**Mean nearest-neighbour distance, shear modulus, transverse speed of sound and bulk modulus of crystals of space group P-3m1**

Here are calculated values for 9 crystals of space group P-3m1, covering mean nearest-neighbour distance, shear modulus, transverse speed of sound and bulk modulus, obtained with PET-OMAD-S using UPET.

```
crystal,mean nearest-neighbour distance (Å),shear modulus (GPa),transverse speed of sound (km/s),bulk modulus (GPa)
ZrCu2Bi2,2.708,17.9,1.4,42
InAu2Sn,2.798,22.9,1.4,85
SrCd2Sb2,2.955,16.1,1.6,41
Ca3Cd2Hg,3.219,20.4,1.9,37
Mg2AlGaAu4,2.691,39.6,1.9,103
Zn2BeCu3,2.419,34.6,2.1,131
Al3Cu,2.647,28.4,2.6,87
Nb2C,2.182,60.9,2.8,187
MgZn2N2,2.081,60.8,3.3,138
```

On the whole, a higher shear modulus goes along with a higher bulk modulus in this set. One pair that goes against the trend is Ca3Cd2Hg and ZrCu2Bi2. The shear modulus is 20.4 GPa for Ca3Cd2Hg and 17.9 GPa for ZrCu2Bi2, while the bulk modulus is 37 GPa and 42 GPa, so the bulk modulus of Ca3Cd2Hg is lower despite its higher shear modulus. The shear modulus spans from 16.1 GPa for SrCd2Sb2 up to 60.9 GPa for Nb2C.